# Lattice parameter a and density of states near the Fermi level in crystals of space group Imma that contain cobalt, calculated values

The lattice parameter a and density of states near the Fermi level shown for these 6 crystals of space group Imma that contain cobalt come from r2SCAN calculations run in VASP 6.6.1. Mean atomic masses come from the chemical formulas, not from the calculations.

```
crystal,a (Å),mean atomic mass (u),DOS within 0.2 eV of the Fermi level (states/eV per atom)
TaCoCu,4.7131,101,1.16
NbCoCu,4.7707,72,0.93
ZrFeCo,4.9014,69,0.80
YFeCo,5.2295,68,0.50
TiCoCu,4.6461,57,0.89
ScFeCo,5.0058,53,0.52
```

YFeCo has the largest lattice parameter a in the table (5.2295 Å). The smallest belongs to TiCoCu (4.6461 Å). A larger lattice parameter a mostly goes with a lower density of states near the Fermi level. One exception is TaCoCu. It has a larger lattice parameter a than TiCoCu, 4.7131 Å against 4.6461 Å, but a higher density of states near the Fermi level, 1.16 states/eV per atom against 0.89 states/eV per atom. A mean lattice parameter a of 5.0456 Å holds for the 3 crystals that contain iron, and one of 4.7100 Å for the others.